## Calculated mean nearest-neighbour distance, band gap and density of crystals that contain tin

r2SCAN calculations in VASP give the mean nearest-neighbour distance, band gap and density of the 10 crystals that contain tin listed here.

```
crystal	structure	mean nearest-neighbour distance (Å)	band gap (eV)	density (g/cm³)
SnPbTe2	P4/mmm	3.2223	0.2	7.19
LaPdSn	half-Heusler	2.9714	0.0	7.48
Si3Sn2Pb3	P3m1	2.7459	0.0	6.82
PbSnS2	Amm2	2.6319	0.8	6.35
SiGeSn	Pmm2	2.5120	0.0	4.76
ZrSnPb2S6	Cm	2.4802	1.5	4.88
MnCu2SnSe4	I-42m	2.4534	0.0	5.40
SrSn2PbO6	Fm-3m	2.2059	2.2	7.71
SrCaHfSnO6	F-43m	2.1984	4.7	6.44
Ba2Zr4SnPbO12	Amm2	2.1632	3.2	6.53
```

For the 3 crystals that contain oxygen, the mean band gap is 3.4 eV. For the rest it is 0.4 eV. As a rule, where the band gap is larger, the mean nearest-neighbour distance is smaller. Compare PbSnS2 with MnCu2SnSe4: band gap 0.8 eV against 0.0 eV, mean nearest-neighbour distance 2.6319 Å against 2.4534 Å. The band gap of PbSnS2 is larger, and still its mean nearest-neighbour distance is larger. Likewise, SnPbTe2 combines a larger band gap than SiGeSn (0.2 eV against 0.0 eV) with a larger mean nearest-neighbour distance (3.2223 Å against 2.5120 Å).